**Computed values for crystals of four elements: density and mean nearest-neighbour distance**

Calculated density and mean nearest-neighbour distance are given for 9 crystals of four elements. The calculations were done with PET-OMAD-S in UPET 0.3.1. The mean atomic mass is not a result of the calculations. It follows from the formula.

```
crystal     structure  density (g/cm³)  mean nearest-neighbour distance (Å)  mean atomic mass (u)
In6SbAs4P          R3             5.50                               2.6169                  95.1
RbSn2PCl6      P4/mmm             3.14                               2.8618                  56.7
Zn3CdSe2S2       P3m1             4.99                               2.4003                  66.3
CoNi2IrSi8       R-3m             6.11                               2.3192                  49.4
Cs2YAgCl6       Fm-3m             3.80                               2.8387                  67.5
Ti3TaAl2C2       P3m1             6.10                               2.2911                  50.3
Cs2NaScBr6      Fm-3m             4.07                               2.9007                  81.3
In4Sb2AsP          Cm             5.52                               2.6452                 101.1
TiNiSiGe       Pmn2_1             6.46                               2.4252                  51.8
```

At the top of the range in mean nearest-neighbour distance stands Cs2NaScBr6, with 2.9007 Å. At the bottom stands Ti3TaAl2C2, with 2.2911 Å. In most cases, a higher density goes with a smaller mean nearest-neighbour distance. Exceptions may occur. One exception is In4Sb2AsP compared with Zn3CdSe2S2: In4Sb2AsP has the higher density of the two (5.52 g/cm³ against 4.99 g/cm³), yet its mean nearest-neighbour distance is larger (2.6452 Å against 2.4003 Å).